Below are lattice parameter a, band gap, effective electron mass and effective hole mass of 6 crystals of space group P-43m that contain bismuth. All values were calculated with r2SCAN using VASP.

```
crystal       a (Å)  band gap (eV)  electron mass (mₑ)  hole mass (mₑ)
Y2Mg3Bi4     6.9415           1.24                 0.4            0.35
Ta4Fe4Bi3Sb  6.0091           1.12                 0.4            0.93
V4Fe4Bi3Sb   5.8585           0.59                 0.6            1.03
V4Fe4BiSb3   5.7881           0.56                 0.6            1.21
V4Fe4BiAs3   5.5765           0.54                 0.6            1.12
V4Fe4Bi3As   5.7903           0.52                 0.7            1.06
```

Where the effective hole mass is larger, the lattice parameter a is usually smaller. Compare V4Fe4BiSb3 with V4Fe4BiAs3: effective hole mass 1.21 mₑ and 1.12 mₑ, lattice parameter a 5.7881 Å and 5.5765 Å. Here the larger effective hole mass comes with the larger lattice parameter a. Y2Mg3Bi4 has the largest lattice parameter a in the table, 6.9415 Å, and V4Fe4BiAs3 the smallest, 5.5765 Å.